For 14 crystals that contain tantalum, the mean nearest-neighbour distance and density of states near the Fermi level were calculated with SCAN in VASP and are given in the table. Unlike the other values, the mean atomic mass is obtained from the formula alone.

```
crystal,structure,mean nearest-neighbour distance (Å),DOS within 0.2 eV of the Fermi level (states/eV per atom),mean atomic mass (u)
ZrTaVSi6,P2,2.531,0.250,54.6
TiTaVSi6,P2,2.509,0.274,49.8
ZrTaMoSi6,P2,2.552,0.277,59.6
MgTaO3,cubic perovskite,2.144,0.286,50.7
TaHgO3,cubic perovskite,2.164,0.300,85.9
TaW2,I4/mmm,2.729,0.366,182.9
TaPt2,I4/mmm,2.714,0.369,190.4
HfTaNb2N4,P2/m,2.192,0.372,75.2
TaCdO3,cubic perovskite,2.157,0.378,68.3
Ta3C2,R3m,2.163,0.390,113.4
Ta4CN3,Pm-3m,2.200,0.405,97.2
TaPd,P4/nmm,2.676,0.492,143.7
TaW,Cmmm,2.748,0.679,182.4
TaAg,P4/nmm,2.770,0.703,144.4
```

TaAg has the highest density of states near the Fermi level of the table, 0.703 states/eV per atom, and ZrTaVSi6 the lowest, 0.250 states/eV per atom. Crystals with a higher mean atomic mass tend to have a higher density of states near the Fermi level as well.

TaW2 does not follow this tendency. Compared with Ta4CN3, it has the higher mean atomic mass (182.9 u against 97.2 u), but the lower density of states near the Fermi level (0.366 states/eV per atom against 0.405 states/eV per atom). The tendency is likewise not followed by TaPt2 when compared with TaPd. With 190.4 u against 143.7 u, the mean atomic mass of TaPt2 is higher, while its density of states near the Fermi level of 0.369 states/eV per atom is lower than the density of states near the Fermi level of 0.492 states/eV per atom found for TaPd.